The formation energy and density of states near the Fermi level given below for 15 crystals of three elements come from calculations with r2SCAN in VASP. Unlike the other columns, the mean atomic mass comes straight from the chemical formula and was not calculated.

| crystal | mean atomic mass (u) | formation energy (eV/atom) | DOS within 0.2 eV of the Fermi level (states/eV per atom) |
|---|---|---|---|
| CdPtSi (half-Heusler) | 111.9 | -0.2010 | 0.40 |
| Ta2GeC (Immm) | 111.6 | -0.2026 | 0.24 |
| Fe3Pd3Pt2 (P-4m2) | 109.6 | -0.2049 | 0.71 |
| Pd3PtGe4 (Pm) | 100.6 | -0.4505 | 0.25 |
| HfMoN (I-4m2) | 96.1 | -0.8886 | 0.46 |
| InCu2Ag (F-43m) | 87.4 | 0.0763 | 0.26 |
| Cd3SiS (P3m1) | 79.5 | 0.0727 | 0.39 |
| Zr2Hf3N5 (C2/m) | 78.8 | -1.9964 | 0.31 |
| Ti2AlW (P4_2/mmc) | 76.6 | -0.1537 | 1.38 |
| TiNbGe2 (Cmmm) | 71.5 | -0.3627 | 0.49 |
| LiNi2Sn (Heusler) | 60.8 | -0.2455 | 0.60 |
| NbAlCo2 (Heusler) | 59.4 | -0.4894 | 0.21 |
| TiWSi4 (Cmmm) | 57.3 | -0.3392 | 0.34 |
| Ag2PdH4 (I4/mmm) | 46.6 | 0.1608 | 0.03 |
| CoNiSi2 (Pmc2_1) | 43.4 | -0.4649 | 0.31 |

Within this table, the formation energy and the mean atomic mass show no clear relation to each other.